# Table of band gap and density: crystals that contain oxygen

For 10 crystals that contain oxygen we have calculated the band gap and density with r2SCAN, and the runs were done in the unnamed code. The results are tabulated below.

| crystal | structure | band gap (eV) | density (g/cm³) |
|---|---|---|---|
| RbSrCO3F | P-6m2 | 4.8 | 3.6 |
| NaNbO3 | cubic perovskite | 2.1 | 4.4 |
| MgSnO3 | R-3 | 3.5 | 5.6 |
| MgNi3O4 | Pm-3n | 0.0 | 6.0 |
| KTi2BiO6 | P4/mmm | 2.3 | 6.2 |
| La3YO6 | Cm | 4.3 | 6.4 |
| RbErO2 | R-3m | 2.8 | 7.0 |
| LuAlGa2O6 | R3 | 4.3 | 7.2 |
| Cs2TaNbO6 | P4/mmm | 1.7 | 7.6 |
| NbTlO4 | P2/c | 2.6 | 7.8 |

Of the crystals listed, RbSrCO3F has the largest band gap, at 4.8 eV, whilst MgNi3O4 has the smallest, at 0.0 eV. In this table there is no clear relation between band gap and density.